Calculations with PBEsol, carried out in GPAW, provided the formation energies of the 14 crystals that contain tungsten given in the table. The mean atomic mass is not a calculated quantity. It follows directly from the chemical formula.

```json
[
  {"crystal": "Hf2TiWO8", "structure": "Pmmm", "mean atomic mass (u)": 59.7, "formation energy (eV/atom)": -2.91},
  {"crystal": "HfWSiGeO8", "structure": "Imm2", "mean atomic mass (u)": 49.3, "formation energy (eV/atom)": -2.37},
  {"crystal": "V2WMoO10", "structure": "P-4", "mean atomic mass (u)": 38.7, "formation energy (eV/atom)": -2.15},
  {"crystal": "WMoO6", "structure": "Pmma", "mean atomic mass (u)": 47.0, "formation energy (eV/atom)": -2.06},
  {"crystal": "ZnWO4", "structure": "P2/c", "mean atomic mass (u)": 52.2, "formation energy (eV/atom)": -1.98},
  {"crystal": "WBi2O6", "structure": "Cmce", "mean atomic mass (u)": 77.5, "formation energy (eV/atom)": -1.74},
  {"crystal": "WGe2PbO8", "structure": "Cmm2", "mean atomic mass (u)": 55.4, "formation energy (eV/atom)": -1.56},
  {"crystal": "WAsO4", "structure": "I4_1/a", "mean atomic mass (u)": 53.8, "formation energy (eV/atom)": -1.41},
  {"crystal": "Nb6WP5C2", "structure": "P3m1", "mean atomic mass (u)": 65.7, "formation energy (eV/atom)": -0.73},
  {"crystal": "WMoSi4", "structure": "Imma", "mean atomic mass (u)": 65.4, "formation energy (eV/atom)": -0.52},
  {"crystal": "Ta2W2C3N", "structure": "Fmm2", "mean atomic mass (u)": 97.5, "formation energy (eV/atom)": -0.51},
  {"crystal": "ZrAl6W", "structure": "C2/m", "mean atomic mass (u)": 54.6, "formation energy (eV/atom)": -0.31},
  {"crystal": "RuW", "structure": "Amm2", "mean atomic mass (u)": 142.5, "formation energy (eV/atom)": 0.07},
  {"crystal": "Cu5W", "structure": "P6_322", "mean atomic mass (u)": 83.6, "formation energy (eV/atom)": 0.34}
]
```

- The formation energy ranges from -2.91 eV/atom for Hf2TiWO8 to 0.34 eV/atom for Cu5W.
- The mean atomic masses and formation energies in the table are broadly correlated: crystals with a higher mean atomic mass mostly show a higher formation energy.
- Counter to this tendency, the formation energy of WBi2O6 (-1.74 eV/atom) is lower than that of ZrAl6W (-0.31 eV/atom), even though the mean atomic mass of WBi2O6 is higher (77.5 u vs 54.6 u).
- When the crystals are divided according to whether they contain oxygen, the mean formation energy is -2.02 eV/atom for the 8 that do and -0.28 eV/atom for those that do not.